**Crystals of space group Pm-3m and their density of states near the Fermi level, formation energy and volume per atom**

Below, the table shows the density of states near the Fermi level, formation energy and volume per atom of 6 crystals of space group Pm-3m, as we calculate them with MS0 in VASP 6.6.1.

```
crystal  DOS within 0.2 eV of the Fermi level (states/eV per atom)  formation energy (eV/atom)  volume per atom (Å³)
Sc3CuO                                                         1.0                     -1.3391                  16.4
Sc3ZnO                                                         0.4                     -1.4614                  16.7
MgSc3O                                                         0.5                     -1.2802                  18.2
Ca3MgO                                                         0.4                     -1.1928                  24.9
Sr3MgO                                                         0.6                     -1.1024                  30.4
Ba3MgO                                                         0.9                     -1.0894                  35.0
```

The formation energy and the volume per atom mostly rise together: a higher formation energy usually comes with a larger volume per atom. Compared with Sc3ZnO, Sc3CuO goes against the trend. It has a higher formation energy, -1.3391 eV/atom instead of -1.4614 eV/atom, and still its volume per atom of 16.4 Å³ is smaller than the 16.7 Å³ of Sc3ZnO. The volume per atom ranges from 16.4 Å³ for Sc3CuO up to 35.0 Å³ for Ba3MgO.